This table holds calculated maximum atomic spin moment and gap between filled and empty levels for 9 point defects in crystals that contain silicon. The method was LDA, and the program was CP2K. Structures come from an earlier relaxation with PBEsol.

| crystal | crystal structure | defect | max. spin moment of an atom (μB) | gap between filled and empty levels (eV) |
|---|---|---|---|---|
| SiO2 | C2 | H-doped, cell of 24 atoms | 0.769 | 1.42 |
| Si2GeN4 | Pm | 12.5% Bi | 0.237 | 0.33 |
| TiSi3C4 | P3m1 | Ti interstitial, cell of 33 atoms | 0.000 | 0.00 |
| Si3GeO8 | C2/m | 12.5% N | 0.863 | 0.17 |
| SnSiO4 | Cmmm | Sn vacancy, +1.5% biaxial strain in the (001) plane, cell of 23 atoms | 0.000 | 0.00 |
| MgSiN2 | I-42d | Mg-on-Si antisite, cell of 32 atoms | 0.373 | 0.00 |
| Si3N4 | P6_3/m | C-doped, cell of 28 atoms | 0.704 | 0.26 |
| Si5SnC6 | P3m1 | Si vacancy (site 1 of 5), cell of 47 atoms | 0.000 | 0.00 |
| Zr3Si3N8 | R3 | N vacancy (next to 1 Si), cell of 27 atoms | 0.366 | 0.16 |

Group 1: the 3 crystals that contain oxygen, mean gap between filled and empty levels 0.53 eV. Group 2: all others, mean gap between filled and empty levels 0.12 eV. In most cases, where the gap between filled and empty levels is larger, the maximum atomic spin moment is larger. Si2GeN4 with 12.5% Bi goes against this. Its gap between filled and empty levels is larger than that of Si3GeO8 with 12.5% N (0.33 eV against 0.17 eV). Yet its maximum atomic spin moment is smaller (0.237 μB against 0.863 μB).